Computed electron affinity and minimum direct gap of films that contain indium

The table below covers 10 films that contain indium. Its columns give the electron affinity and minimum direct gap. None of these values was measured. They come from RPBE+D3 calculations in GPAW 26.7.0. The crystal structures were relaxed beforehand with a different method, PBEsol.

```
crystal          crystal structure                     film  electron affinity (eV)  minimum direct gap (eV)
GaIn2Sb3(11-20)               P3m1                    4.5 Å                     3.4                     1.43
In3Tl2I5(001)                    –  12 Å, Tl at the surface                     3.1                     1.65
InP(110)                         –    8 Å, P at the surface                     3.8                     1.40
InAs(110)              zinc blende                   10.8 Å                     4.0                     0.75
K2In3I5(001)                     –   12 Å, K at the surface                     1.9                     2.14
GaInSbN(11-20)                P3m1                    3.9 Å                     3.1                     1.57
Al2In2PN3(010)                  Cm                    5.3 Å                     4.2                     0.89
In3Au2I5(001)                    –  12 Å, Au at the surface                     4.0                     1.30
In2SbP(110)                      –   8 Å, Sb at the surface                     3.6                     0.79
InI(001)                         –  12 Å, In at the surface                     3.3                     1.54
```

- Of all crystals here, K2In3I5(001) has the largest minimum direct gap: 2.14 eV. InAs(110) has the smallest minimum direct gap: 0.75 eV.
- Compare the minimum direct gap with the electron affinity. On the whole, a larger minimum direct gap comes with a smaller electron affinity.
- In3Au2I5(001) and In2SbP(110) break the pattern. In3Au2I5(001) has the larger minimum direct gap, at 1.30 eV against 0.79 eV. Its electron affinity, 4.0 eV, is larger than the 3.6 eV of In2SbP(110).
- The 4 crystals that contain iodine have a mean minimum direct gap of 1.66 eV. For the others the mean is 1.14 eV.